**Crystals that contain molybdenum, calculated Poisson's ratio and density**

For 8 crystals that contain molybdenum, the Poisson's ratio and density were calculated with PET-OMAD-S in UPET. The values are given below.

```json
[
  {"crystal": "Ta3Mo4", "structure": "C2/m", "Poisson's ratio": 0.34, "density (g/cm³)": 13.6},
  {"crystal": "TaMoSi", "structure": "P-62m", "Poisson's ratio": 0.28, "density (g/cm³)": 11.2},
  {"crystal": "Nb3WMo3", "structure": "R3m", "Poisson's ratio": 0.43, "density (g/cm³)": 10.6},
  {"crystal": "Mo2SbAs", "structure": "P-6m2", "Poisson's ratio": 0.28, "density (g/cm³)": 9.3},
  {"crystal": "WMoSi3Ge", "structure": "Amm2", "Poisson's ratio": 0.19, "density (g/cm³)": 8.8},
  {"crystal": "WMoPb2O8", "structure": "I-4", "Poisson's ratio": 0.35, "density (g/cm³)": 7.7},
  {"crystal": "SrMo2PbO8", "structure": "I-4", "Poisson's ratio": 0.32, "density (g/cm³)": 5.8},
  {"crystal": "Ti3MoSi2C6", "structure": "C2", "Poisson's ratio": 0.35, "density (g/cm³)": 4.2}
]
```

Sorting by the density gives no clear ordering of the Poisson's ratio.